## Computed density of states near the Fermi level and maximum shift of a host atom of boron vacancies

The table below lists density of states near the Fermi level and maximum shift of a host atom for 10 boron vacancies. These are calculated values, obtained with PBEsol using the unnamed code.

```
crystal   crystal structure                                                                              defect  DOS within 0.4 eV of the Fermi level (states/eV per atom)  max. shift of a host atom (Å)
GaBSb2                 P3m1                                           B vacancy (site 1 of 2), cell of 31 atoms                                                       0.17                          1.437
MoB4                   Immm                                                         B vacancy, cell of 39 atoms                                                       0.19                          0.295
LaBC                   I4mm                                                         B vacancy, cell of 23 atoms                                                       0.49                          0.288
YNi2B2C              I4/mmm                                                         B vacancy, cell of 29 atoms                                                       0.32                          0.208
AlB2AsP2                 Cm  B vacancy (next to 4 P), +3% biaxial strain in the (10-10) plane, cell of 23 atoms                                                       0.28                          0.195
TiNbB2                 Amm2                                           B vacancy (site 2 of 2), cell of 27 atoms                                                       0.47                          0.150
RuB2                   Pmmn                                                         B vacancy, cell of 23 atoms                                                       0.21                          0.098
VMoB4                  Pmmm                                           B vacancy (site 2 of 2), cell of 23 atoms                                                       0.39                          0.045
Cr3B2                P4/mbm                                                         B vacancy, cell of 29 atoms                                                       0.79                          0.044
Fe2B                 I4/mcm                                                         B vacancy, cell of 23 atoms                                                       0.91                          0.044
```

The density of states near the Fermi level and the maximum shift of a host atom broadly run in opposite directions here. A higher density of states near the Fermi level usually means a smaller maximum shift of a host atom, though not in every case. An example that does not fit is the B vacancy in LaBC against the B vacancy in RuB2: 0.49 states/eV per atom against 0.21 states/eV per atom in density of states near the Fermi level, but 0.288 Å against 0.098 Å in maximum shift of a host atom, so the maximum shift of a host atom of the B vacancy in LaBC is larger.